## Computed work function and density of states near the Fermi level for a set of films that contain silicon

Using VASP 6.6.1 at the PBE level, we calculated the work function and density of states near the Fermi level of 10 films that contain silicon. The results are tabulated below. These calculations start from structures that had already been relaxed with PBEsol.

```json
[
  {"crystal": "TiTaCo2Si2(100)", "crystal structure": "Pmn2_1", "film": "3.6 Å", "work function (eV)": 4.461, "DOS within 0.2 eV of the Fermi level (states/eV per atom)": 1.0},
  {"crystal": "HfNi2Si2(100)", "crystal structure": "I4/mmm", "film": "7.4 Å", "work function (eV)": 4.669, "DOS within 0.2 eV of the Fermi level (states/eV per atom)": 0.8},
  {"crystal": "TiMoSi4(110)", "crystal structure": "F222", "film": "6.1 Å", "work function (eV)": 4.256, "DOS within 0.2 eV of the Fermi level (states/eV per atom)": 0.6},
  {"crystal": "TiTaSi2Ge2(100)", "crystal structure": "C2", "film": "8.5 Å", "work function (eV)": 4.264, "DOS within 0.2 eV of the Fermi level (states/eV per atom)": 0.6},
  {"crystal": "YAlSi(100)", "crystal structure": "Cmcm", "film": "4.0 Å", "work function (eV)": 3.522, "DOS within 0.2 eV of the Fermi level (states/eV per atom)": 0.5},
  {"crystal": "CoNiSi2Ge2(11-20)", "crystal structure": "R-3m", "film": "7.7 Å", "work function (eV)": 4.836, "DOS within 0.2 eV of the Fermi level (states/eV per atom)": 0.4},
  {"crystal": "Pt2SiGe(100)", "crystal structure": "Pmn2_1", "film": "7.3 Å", "work function (eV)": 4.762, "DOS within 0.2 eV of the Fermi level (states/eV per atom)": 0.4},
  {"crystal": "Ni2SiGe(100)", "crystal structure": "P2_1", "film": "13.7 Å", "work function (eV)": 4.556, "DOS within 0.2 eV of the Fermi level (states/eV per atom)": 0.4},
  {"crystal": "WSiC2(11-20)", "crystal structure": "P3m1", "film": "7.7 Å", "work function (eV)": 4.551, "DOS within 0.2 eV of the Fermi level (states/eV per atom)": 0.4},
  {"crystal": "Ca2SiGeB2P2(100)", "crystal structure": "–", "film": "8 Å, Si at the surface", "work function (eV)": 3.731, "DOS within 0.2 eV of the Fermi level (states/eV per atom)": 0.3}
]
```

No clear trend links the work function to the density of states near the Fermi level across this set.